# Calculated Poisson's ratio, mean nearest-neighbour distance and Debye temperature for crystals that contain ruthenium

What follows is a table of 8 crystals that contain ruthenium. For each, the Poisson's ratio, mean nearest-neighbour distance and Debye temperature come from calculations with PBEsol, carried out in the unnamed plane-wave code.

| crystal | Poisson's ratio | mean nearest-neighbour distance (Å) | elastic Debye temperature (K) |
|---|---|---|---|
| BaRuO3 (cubic perovskite) | 0.28 | 2.150 | 493.9 |
| NiCuRu2 (P3m1) | 0.32 | 2.516 | 445.9 |
| Al3NiCuRu (P4mm) | 0.28 | 2.523 | 507.8 |
| Ti3Al3CoIr2Ru3 (Imm2) | 0.26 | 2.568 | 513.7 |
| AlRhRuMo (P4mm) | 0.29 | 2.589 | 497.6 |
| TaCuRu2 (Heusler) | 0.36 | 2.627 | 342.2 |
| TiTaNbRu3 (P4mm) | 0.33 | 2.655 | 383.4 |
| ZnPdRuPb (P4mm) | 0.37 | 2.703 | 246.3 |

As a rule of thumb, the mean nearest-neighbour distance follows the Poisson's ratio here. A crystal whose Poisson's ratio is higher mostly has a mean nearest-neighbour distance that is larger. The tendency does not hold everywhere. Compared with Ti3Al3CoIr2Ru3, NiCuRu2 has a higher Poisson's ratio (0.32 against 0.26) but a smaller mean nearest-neighbour distance (2.516 Å against 2.568 Å).

A calculation of this sort does not reveal whether all of these crystals can be synthesised. Several may exist only on paper.